In the following table, 17 crystals that contain manganese are compared by their maximum atomic spin moment and formation energy, as calculated with PBE+U in VASP.

```
crystal      structure  max. spin moment of an atom (μB)  formation energy (eV/atom)
MnPbO4          P2_1/c                              1.17                       −1.37
Ba3Mn3B2O12      P-62m                              3.24                       −2.52
RbNbMn3O9       Pmn2_1                              3.39                       −2.10
Sr3MnAlO6         C2/c                              3.79                       −2.93
Ti2Mn2ZnO8        Cmce                              3.86                       −2.58
Mn2CrPO7            Cm                              4.38                       −2.29
Mg6MnCuO8       P4/mmm                              4.42                       −2.65
MnPd2O4       I4_1/amd                              4.47                       −1.06
VMn3Hg2O8          P-1                              4.57                       −1.71
Ca2MnB2O6       P2_1/c                              4.62                       −3.00
MnAgPtF6            Cc                              4.62                       −1.89
MnAu2F8         P2_1/c                              4.63                       −1.86
Mn3FeSi2O8        P2_1                              4.64                       −2.52
MnTl2C2O6          R-3                              4.65                       −1.74
Na2MnZnF6       P4/mmm                              4.65                       −2.80
MnCd2OF4          Cmcm                              4.67                       −2.33
Zr2MnTlF11        C2/m                              4.70                       −3.61
```

The maximum atomic spin moment and the formation energy of these crystals show no evident connection.